The following table gathers the Fermi velocity, density of states near the Fermi level and density of 7 elemental crystals. All values come from calculations with BLYP, carried out in Quantum ESPRESSO 7.5.

| crystal | mean Fermi velocity (×10⁵ m/s) | DOS within 0.2 eV of the Fermi level (states/eV per atom) | density (g/cm³) |
|---|---|---|---|
| Li (bcc) | 8.279 | 0.485 | 0.6 |
| Fe (bcc) | 3.661 | 1.034 | 7.7 |
| Ir (fcc) | 7.237 | 1.043 | 21.0 |
| Ru (fcc) | 6.392 | 1.204 | 11.6 |
| Co (bcc) | 3.047 | 1.597 | 8.4 |
| Mn (bcc) | 2.488 | 2.116 | 8.0 |
| Ru (bcc) | 3.360 | 2.228 | 11.2 |

In most cases, a crystal with a higher density of states near the Fermi level has a lower Fermi velocity, though this should be read as a tendency rather than a strict rule. The tendency does not hold for Ir and Fe. With a higher density of states near the Fermi level (1.043 states/eV per atom against 1.034 states/eV per atom), Ir still has a higher Fermi velocity (7.237 ×10⁵ m/s against 3.661 ×10⁵ m/s). The density of states near the Fermi level is highest for Ru (bcc), where it reaches 2.228 states/eV per atom, and lowest for Li, where it comes to 0.485 states/eV per atom. Compare Fe with Ir: their density of states near the Fermi level is almost the same, 1.034 states/eV per atom against 1.043 states/eV per atom, while their Fermi velocity stands well apart, 3.661 ×10⁵ m/s against 7.237 ×10⁵ m/s.